### Volume per atom and elastic constant C12 of crystals of three elements: calculated values

The volume per atom and elastic constant C12 of 8 crystals of three elements have been calculated with PBEsol, using GPAW. The results are collected in the following table.

```
crystal     structure  volume per atom (Å³)  C12 (GPa)
Cs2MnF6         Fm-3m                  19.5       13.3
ZrNiSn   half-Heusler                  18.6       73.3
TiAlNi2       Heusler                  12.4      156.2
LiHgAs   half-Heusler                  20.7       39.0
Li2PtH4        I4/mmm                   9.2        9.0
ZrHfS4          I-4m2                  22.8       35.5
GaAlAs2         P-4m2                  23.0       28.7
LiNbS3            R-3                  19.0       28.4
```

For GaAlAs2 a volume per atom of 23.0 Å³ was obtained, the largest in the set, and for Li2PtH4 one of 9.2 Å³, the smallest. The values show no evident connection between the volume per atom and the elastic constant C12.